Comparison of band gap, density of states near the Fermi level and mean nearest-neighbour distance across crystals of space group Pm

This page collects the band gap, density of states near the Fermi level and mean nearest-neighbour distance of 7 crystals of space group Pm, as calculated with LDA in GPAW. The column for mean atomic mass is derived from the formula alone and is not a calculated result.

| crystal | band gap (eV) | mean atomic mass (u) | DOS within 0.2 eV of the Fermi level (states/eV per atom) | mean nearest-neighbour distance (Å) |
|---|---|---|---|---|
| Pt4Si3Ge | 0.00 | 117.15 | 0.230 | 2.414 |
| Al3Ga3Au2Ir2 | 0.00 | 106.85 | 0.212 | 2.509 |
| Ni4AgAuSn4 | 0.00 | 101.45 | 0.357 | 2.540 |
| Pd4Si3Ge | 0.00 | 72.82 | 0.276 | 2.420 |
| Ni3PtSi3Ge | 0.00 | 66.01 | 0.292 | 2.297 |
| Ni2PtRuSi4 | 0.00 | 65.73 | 0.286 | 2.319 |
| Ni4Si3Ge | 0.00 | 48.96 | 0.262 | 2.258 |

There is a general tendency here: where the mean nearest-neighbour distance is larger, the mean atomic mass is usually higher as well. One exception is Ni4AgAuSn4 against Pt4Si3Ge: Ni4AgAuSn4 has the larger mean nearest-neighbour distance (2.540 Å against 2.414 Å), yet its mean atomic mass is lower, at 101.45 u compared with 117.15 u. The series Ni4Si3Ge 2.258 Å, Pd4Si3Ge 2.420 Å, Pt4Si3Ge 2.414 Å changes a single element down a group, but the mean nearest-neighbour distance does not move in one direction along it.